## Calculated band gaps of crystals that contain gallium

This table gives calculated band gaps for 9 crystals that contain gallium. The calculations used revTPSS and were run in VASP. The crystal structures were relaxed beforehand with PBEsol. As a quantity determined by the formula, the mean atomic mass is not among the calculated results.

| crystal | mean atomic mass (u) | band gap (eV) |
|---|---|---|
| Ga2O3 (R-3c) | 37.49 | 2.807 |
| ScGaInN3 (Imm2) | 45.25 | 1.208 |
| GaIn2Sb3N6 (Cm) | 62.39 | 0.747 |
| GaAs (wurtzite) | 72.32 | 0.577 |
| Sc2GaInSe6 (P-6m2) | 74.83 | 0.000 |
| YGa2 (P6/mmm) | 76.12 | 0.000 |
| Ga3In2As5 (I-4m2) | 81.34 | 0.161 |
| Ta3Ga2Mo3C4 (P3m1) | 84.85 | 0.000 |
| Ga6InSb5P2 (R3m) | 85.99 | 0.000 |

In most cases, a crystal with a larger band gap than another has the lower mean atomic mass of the two. Compared with Sc2GaInSe6, Ga3In2As5 has a larger band gap (0.161 eV versus 0.000 eV) but a higher mean atomic mass (81.34 u versus 74.83 u), contrary to the general pattern.